The table lists 16 sheets that contain zirconium with their band gap, ionisation energy and electron affinity. All values were calculated with LDA in GPAW 26.7.0. The calculations used structures already relaxed with a different method, r2SCAN+D3(BJ).

| crystal | form | band gap (eV) | ionisation energy (eV) | electron affinity (eV) |
|---|---|---|---|---|
| ZrPbBr6 | 3 layers | 2.569 | 7.11 | 4.537 |
| ZrSn3S8 | 2 layers | 0.590 | 6.79 | 6.197 |
| ZrHfSn2S8 | 2 layers | 1.119 | 6.79 | 5.666 |
| Zr2Hf3S10 | 2 layers | 0.936 | 6.56 | 5.623 |
| ZrHfS4 | single layer | 1.002 | 6.56 | 5.555 |
| ZrHf2Se2S4 | 2 layers | 0.721 | 6.15 | 5.428 |
| ZrSn3Se8 | 2 layers | 0.179 | 6.14 | 5.965 |
| ZrS3 | 2 layers | 0.971 | 6.13 | 5.158 |
| ZrSeS | 2 layers | 0.591 | 6.11 | 5.503 |
| ZrIN | 2 layers | 1.211 | 6.05 | 4.840 |
| ZrHf2Se4S2 | 2 layers | 0.578 | 5.93 | 5.353 |
| ZrHfSe3S | 3 layers | 0.372 | 5.89 | 5.514 |
| Zr2HfSe6 | single layer | 0.480 | 5.82 | 5.344 |
| ZrHf4Se10 | 2 layers | 0.359 | 5.74 | 5.378 |
| ZrHf2Se6 | single layer | 0.409 | 5.73 | 5.319 |
| ZrSe3 | 2 layers | 0.277 | 5.41 | 5.131 |

- Crystals with a larger band gap tend to have a higher ionisation energy as well. The rule is not strict.
- ZrIN is an exception. Its band gap is larger than that of ZrSn3S8 (1.211 eV against 0.590 eV). Yet its ionisation energy is lower: 6.05 eV against 6.79 eV.
- The band gap ranges from 0.179 eV for ZrSn3Se8 to 2.569 eV for ZrPbBr6.